# Density, density of states near the Fermi level and mean nearest-neighbour distance in crystals of four elements

Calculated with WC in SIESTA 5.4.2: density, density of states near the Fermi level and mean nearest-neighbour distance of 8 crystals of four elements.

```
crystal    structure  density (g/cm³)  DOS within 0.2 eV of the Fermi level (states/eV per atom)  mean nearest-neighbour distance (Å)
TiNbW2C4        Pmm2           10.787                                                      0.684                               2.1841
Au2PtSnO4      P-3m1           10.727                                                      0.344                               2.0965
NiAuSnSb        P3m1           10.446                                                      0.440                               2.6369
LuScBiSb         R3m            8.529                                                      0.178                               2.9620
InCd2SbO2     I4/mmm            7.400                                                      0.144                               2.3894
CaCuSeO         Cmcm            5.151                                                      0.401                               2.2084
In2B2AsP3       Pmm2            4.719                                                      0.068                               2.1852
K2AlAuI6      P4/mmm            4.717                                                      0.096                               3.0182
```

- Of all entries, TiNbW2C4 shows the highest density (10.787 g/cm³) and K2AlAuI6 the lowest (4.717 g/cm³).
- Mostly, the density is higher in crystals whose density of states near the Fermi level is higher.
- Against the trend, CaCuSeO has a higher density of states near the Fermi level than LuScBiSb, 0.401 states/eV per atom against 0.178 states/eV per atom, and a density that is lower, 5.151 g/cm³ against 8.529 g/cm³.

These results say nothing about whether each crystal can be made. A few exist only on paper.